# Crystals that contain titanium: formation energies

The following table contains calculated values: the formation energies of 9 crystals that contain titanium, obtained with PBEsol in CP2K. The column with the mean atomic mass requires no calculation, since it is determined by the formula alone.

| crystal | formation energy (eV/atom) | mean atomic mass (u) |
|---|---|---|
| TiPtSi (Pnma) | -1.082 | 90.3 |
| Ti7IrSi8 (Pm) | -0.772 | 47.0 |
| Ti3TaC4 (Pm-3m) | -0.964 | 46.6 |
| ZrTi3Si8 (Amm2) | -0.660 | 38.3 |
| TiGeO3 (cubic perovskite) | -2.108 | 33.7 |
| Zr2HfTi4TaSi8 (Cm) | -0.841 | 59.9 |
| Sr2TiSnS6 (P-3m1) | -1.213 | 53.4 |
| TiInO3 (R3c) | -2.216 | 42.1 |
| ZrTi2VSi6Ge2 (C222) | -0.550 | 46.0 |

No clear connection between the formation energy and the mean atomic mass can be seen among these crystals.